### Calculated Fermi velocity and density of states near the Fermi level of crystals of the CdI2 type

The following table gives Fermi velocity and density of states near the Fermi level for 9 crystals of the CdI2 type. These are calculated values, obtained with GPAW 26.7.0 at the r2SCAN level. Before these calculations, all structures had been relaxed using PBE. The mean atomic mass is derived from the formula, not from the calculations.

```
crystal  mean atomic mass (u)  mean Fermi velocity (×10⁵ m/s)  DOS within 0.2 eV of the Fermi level (states/eV per atom)
Al2Si                    27.3                          14.318                                                      0.373
Al2Cu                    39.2                          10.755                                                      0.216
PdTe2                   120.5                           6.213                                                      0.475
RhTe2                   119.4                           6.186                                                      0.541
IrTe2                   149.1                           5.555                                                      0.580
PtTe2                   150.1                           5.391                                                      0.381
AuPt2                   195.7                           4.181                                                      1.136
Pt2Rh                   164.4                           3.610                                                      1.835
PdPt2                   165.5                           3.469                                                      1.790
```

A higher Fermi velocity tends to go with a lower density of states near the Fermi level, although not in every case. This does not hold for every pair. RhTe2 has the higher Fermi velocity (6.186 ×10⁵ m/s against 5.391 ×10⁵ m/s for PtTe2), yet its density of states near the Fermi level is higher: 0.541 states/eV per atom against 0.381 states/eV per atom. Averaged over the 4 crystals that contain platinum, the density of states near the Fermi level is 1.285 states/eV per atom. For the others the mean is 0.437 states/eV per atom.